### Results for crystals that contain indium: shear modulus, density and bulk modulus

The shear modulus, density and bulk modulus of 17 crystals that contain indium were computed with PBE. VASP was used for all runs, and the table shows the results.

```
crystal          structure  shear modulus (GPa)  density (g/cm³)  bulk modulus (GPa)
InCu2BiO4             P2/m                   28             6.70                 106
GaInBiAs              Pmm2                   19             6.18                  41
Al2GaIn3N6            P31m                   73             5.67                 147
In4Sb3As             P-43m                   20             5.38                  39
GaInSbAs               R3m                   27             5.26                  46
Sc2GaInO6               R3                   70             5.20                 170
Sc4AlInN6             Cmmm                  138             4.93                 197
Al2GaIn2Sb5            R3m                   22             4.90                  42
AlInAs2              P-4m2                   32             4.60                  57
Al2In2SbAs2P          Pmm2                   31             4.49                  56
ScAl2InN4               Pm                   74             4.34                 155
KInSn         half-Heusler                   11             4.32                  21
Al2InAs3              Imm2                   34             4.30                  61
In3BrCl2             P-6m2                    4             3.95                  17
NaInSe              P4/mmm                   10             3.76                  19
AlInS3            P6_3/mmc                   32             3.75                  78
AlGaInP3              Imm2                   42             3.73                  72
```

The highest density belongs to InCu2BiO4, at 6.70 g/cm³. The lowest belongs to AlGaInP3, at 3.73 g/cm³. Across these crystals, the bulk modulus says little about the density.